Table of volume per atom, density, lattice parameter c and minimum direct gap, crystals of space group P4/nmm

The table below lists the volume per atom, density, lattice parameter c and minimum direct gap of 6 crystals of space group P4/nmm, calculated with rSCAN in GPAW.

```
crystal  volume per atom (Å³)  density (g/cm³)   c (Å)  minimum direct gap (eV)
LiBeP                   13.08              2.0  6.0111                      2.0
KLiSe                   24.33              2.8  7.2232                      3.2
LiBeSb                  18.16              4.2  6.6187                      1.0
LiBeAs                  14.51              3.5  6.2066                      1.7
RbLiSe                  26.61              3.6  7.5070                      3.0
CsLiSe                  29.28              4.1  7.9710                      2.8
```

Sorting the table by the lattice parameter c gives precisely the same order as sorting it by the volume per atom.